The following table gives shear modulus and maximum zone-centre phonon frequency without LO shift for 10 crystals of space group C2/m, as calculated by UPET 0.3.1 at the PET-OMat-S level.

```
crystal     shear modulus (GPa)  max. phonon at Γ, no LO shift (cm⁻¹)
Al2NiRh                    48.8                                   359
Sc4Al3InN8                132.9                                   677
Ru3OsAs8                  101.4                                   300
Pb5TeSe4                   21.6                                   128
Sn5TeSe4                   20.9                                   126
Hf4ZnSn                    47.8                                   165
Ge8Se5S3                   33.2                                   181
TiW4                       89.9                                   269
Ni5Pd                      83.4                                   296
YSc3In2N6                 109.4                                   583
```

Among the crystals listed, shear modulus is highest for Sc4Al3InN8 and lowest for Sn5TeSe4, with 132.9 GPa and 20.9 GPa respectively. In most cases, the higher the shear modulus, the higher the maximum zone-centre phonon frequency without LO shift.

One exception: shear modulus is 89.9 GPa for TiW4 and 48.8 GPa for Al2NiRh, while maximum zone-centre phonon frequency without LO shift is 269 cm⁻¹ for TiW4 and 359 cm⁻¹ for Al2NiRh, so the maximum zone-centre phonon frequency without LO shift of TiW4 is lower despite its higher shear modulus. The 3 crystals that contain selenium have a mean shear modulus of 25.2 GPa. For the others, the mean is 87.7 GPa.